12 point defects in crystals that contain sulfur listed. Their change in volume per atom and distance to the site's neighbours were calculated with r2SCAN+D3(BJ), run in VASP.

```
crystal      crystal structure                      defect  change in volume (%)  mean distance to neighbours (Å)
Mo4Te2Se3S3               P3m1                      25% Sb                  6.33                            2.616
ZnIn2S4                    R3m                      25% Sb                  5.57                            2.862
HfTiS4                   P-3m1  Sn-doped, cell of 24 atoms                  2.36                            2.551
TiMoS4                   P-6m2                      25% Cl                  1.16                            2.559
Ga2In2Te3S                P3m1  Pb-doped, cell of 32 atoms                  0.78                            2.962
TiSnSeS3                  P3m1                    5.56% Bi                  0.61                            2.946
TaMoS4                    Pmmn  As-doped, cell of 24 atoms                  0.47                            2.579
GaS                   P6_3/mmc                    6.25% Hg                  0.32                            2.530
Zr2Sn2SeS7                P3m1  In-doped, cell of 36 atoms                 -0.21                            2.619
HfSnSeS3                  P3m1  As-doped, cell of 24 atoms                 -0.60                            2.640
Sn4TeSe4S3                P3m1                    11.1% As                 -0.64                            2.699
HfS2                 CdI2 type  Si-doped, cell of 27 atoms                 -1.49                            2.733
```

- The change in volume per atom of Mo4Te2Se3S3 with 25% Sb is the largest here, 6.33 %. That of Si-doped HfS2 is the smallest, -1.49 %.
- Distance to the site's neighbours and change in volume per atom do not follow each other here in any clear way.
- Close in distance to the site's neighbours, not in change in volume per atom. Mo4Te2Se3S3 with 25% Sb: 2.616 Å and 6.33 %. In-doped Zr2Sn2SeS7: 2.619 Å and -0.21 %.
- 4 crystals contain tin. Their mean change in volume per atom is -0.21 %. The others average 1.94 %.